This table holds calculated effective electron mass, elastic constant C13 and elastic constant C33 for 6 crystals of three elements. The calculations were done in Quantum ESPRESSO 7.5 at the LDA level.

\begin{tabular}{lrrr}
\hline
crystal & electron mass (mₑ) & C13 (GPa) & C33 (GPa) \\
\hline
LiBiF4 (R-3m) & 1.3 & 42 & 46.24 \\
AgBiF4 (R-3m) & 0.8 & 59 & 90.64 \\
Al3AsP2 (P3m1) & 0.3 & 45 & 163.79 \\
KNbO3 (R3m) & 0.5 & 108 & 285.36 \\
GaInO3 (P6\_3/mmc) & 0.2 & 146 & 302.77 \\
MgHgO2 (R-3m) & 0.4 & 67 & 455.18 \\
\hline
\end{tabular}

The largest effective electron mass in the table belongs to LiBiF4, at 1.3 mₑ. The smallest belongs to GaInO3, at 0.2 mₑ. If one sorts the crystals by elastic constant C33, the effective electron mass mostly moves the other way: a higher elastic constant C33 tends to come with a smaller effective electron mass. Compare KNbO3 with Al3AsP2. The elastic constant C33 of KNbO3 is higher (285.36 GPa against 163.79 GPa), while its effective electron mass is larger (0.5 mₑ against 0.3 mₑ), contrary to the tendency. The mean effective electron mass is 0.4 mₑ for the 3 crystals that contain oxygen and 0.8 mₑ for all others.